The following values of formation energy, net spin moment per atom, density and band gap were calculated for 8 crystals of space group I-42m that contain oxygen with r2SCAN, using VASP.

```
crystal,formation energy (eV/atom),net moment per atom (μB),density (g/cm³),band gap (eV)
Cu3BiO4,-0.7154,0.119,8.2,0.000
CaRu2PbO6,-1.6070,0.399,7.6,0.000
RbV2SbO6,-2.0366,0.200,5.9,0.000
RbV2BiO6,-2.1246,0.200,7.1,0.000
KLaRu2O6,-1.9608,0.401,6.5,0.000
Be3CoO4,-2.4472,0.375,3.9,1.719
BaCaRu2O6,-2.0343,0.401,6.4,0.000
Hf2TiNbO8,-3.4509,0.083,8.1,0.857
```

As a rule, though with exceptions, the crystals with a larger band gap have a lower formation energy. The tendency does not hold for Be3CoO4 and Hf2TiNbO8. Although Be3CoO4 has the larger band gap, 1.719 eV compared with 0.857 eV, its formation energy of -2.4472 eV/atom is higher than the -3.4509 eV/atom of Hf2TiNbO8.